### Crystals that contain zinc: minimum direct gaps

The table lists the minimum direct gaps of 9 crystals that contain zinc, calculated with PBE0 in PySCF. Before the calculations, the structures were relaxed using PBE. Unlike the other columns, the mean atomic mass comes from the formula alone.

| crystal | structure | mean atomic mass (u) | minimum direct gap (eV) |
|---|---|---|---|
| ZnS | wurtzite | 49 | 3.8 |
| ZnSe | wurtzite | 72 | 2.7 |
| ZnSe | zinc blende | 72 | 2.7 |
| ZnTe | zinc blende | 96 | 2.5 |
| ZnCd2SeS2 | P3m1 | 72 | 2.1 |
| ZnCdSeS | P3m1 | 72 | 2.0 |
| ZnHgS2 | P6_3mc | 83 | 1.8 |
| ZnHgSe2 | P6_3mc | 106 | 1.1 |
| ZnHgSe2 | P3m1 | 106 | 1.0 |

As a tendency, a higher mean atomic mass goes with a smaller minimum direct gap. ZnTe and ZnCdSeS run against this: ZnTe has the higher mean atomic mass (96 u against 72 u), yet its minimum direct gap is larger, 2.5 eV against 2.0 eV. Of the entries, 3 contain mercury. Their mean minimum direct gap is 1.3 eV, compared with 2.6 eV for the others. The largest minimum direct gap belongs to ZnS and the smallest minimum direct gap to ZnHgSe2 (P3m1).